Calculated band gaps of crystals of space group P2_1/m

For 13 crystals of space group P2_1/m, band gaps were computed. The method was HSE06, and the program was VASP. The table shows the results. These calculations start from structures relaxed with another method, r2SCAN. The column for mean atomic mass is not a result of the calculations. It is taken from the formula.

| crystal | band gap (eV) | mean atomic mass (u) |
|---|---|---|
| SiGe2Sb4 | 0.0 | 94 |
| SiGeSn2 | 0.5 | 85 |
| PbTiO3 | 4.1 | 61 |
| GeSn2N4 | 1.9 | 52 |
| TaNbO5 | 3.6 | 51 |
| SiSn2N4 | 2.5 | 46 |
| TaVO5 | 3.0 | 45 |
| Si3Ge | 0.9 | 39 |
| SrTiO3 | 5.8 | 37 |
| Si5Ge | 1.1 | 36 |
| Ge2SiN4 | 4.5 | 33 |
| CsPH2O4 | 7.1 | 29 |
| Si2GeN4 | 5.3 | 26 |

- Crystals with a larger band gap mostly have a lower mean atomic mass.
- PbTiO3 does not follow this. Its band gap is larger than that of Si3Ge, 4.1 eV against 0.9 eV. Yet its mean atomic mass is higher: 61 u against 39 u.
- The band gap is largest for CsPH2O4 (7.1 eV) and smallest for SiGe2Sb4 (0.0 eV).